# Minimum direct gap and density of crystals that contain arsenic

Below are 12 crystals that contain arsenic. Their minimum direct gap and density were calculated using PBE+D3(BJ) as implemented in GPAW 26.7.0.

```json
[
  {"crystal": "AsPF10", "structure": "P-1", "minimum direct gap (eV)": 4.087, "density (g/cm³)": 3.049},
  {"crystal": "Al3As2P", "structure": "P3m1", "minimum direct gap (eV)": 2.187, "density (g/cm³)": 3.301},
  {"crystal": "AlAs", "structure": "zinc blende", "minimum direct gap (eV)": 2.014, "density (g/cm³)": 3.708},
  {"crystal": "Al3As2P", "structure": "I-4m2", "minimum direct gap (eV)": 1.808, "density (g/cm³)": 3.301},
  {"crystal": "AlAs", "structure": "wurtzite", "minimum direct gap (eV)": 1.791, "density (g/cm³)": 3.707},
  {"crystal": "Al2AsP", "structure": "Pmn2_1", "minimum direct gap (eV)": 1.365, "density (g/cm³)": 3.085},
  {"crystal": "Ga3AsP2", "structure": "Imm2", "minimum direct gap (eV)": 1.224, "density (g/cm³)": 4.465},
  {"crystal": "AlB3As4", "structure": "Imm2", "minimum direct gap (eV)": 0.717, "density (g/cm³)": 3.865},
  {"crystal": "AlIn2As2P", "structure": "Cm", "minimum direct gap (eV)": 0.682, "density (g/cm³)": 4.770},
  {"crystal": "AlB3As4", "structure": "Pmm2", "minimum direct gap (eV)": 0.594, "density (g/cm³)": 3.877},
  {"crystal": "ScVAs2Cl2", "structure": "Pm", "minimum direct gap (eV)": 0.410, "density (g/cm³)": 4.130},
  {"crystal": "AlGa2Sb2As", "structure": "P3m1", "minimum direct gap (eV)": 0.230, "density (g/cm³)": 5.018}
]
```

AsPF10 has the largest minimum direct gap in the table (4.087 eV), and AlGa2Sb2As the smallest minimum direct gap (0.230 eV). In most cases a crystal with a larger minimum direct gap has a lower density. Not every pair fits. AlAs (zinc blende) has a minimum direct gap of 2.014 eV and Al2AsP one of 1.365 eV, yet the density of AlAs (zinc blende) (3.708 g/cm³) is higher than that of Al2AsP (3.085 g/cm³). Splitting the table, the 6 crystals that contain phosphorus give a mean minimum direct gap of 1.892 eV, the remainder 0.959 eV.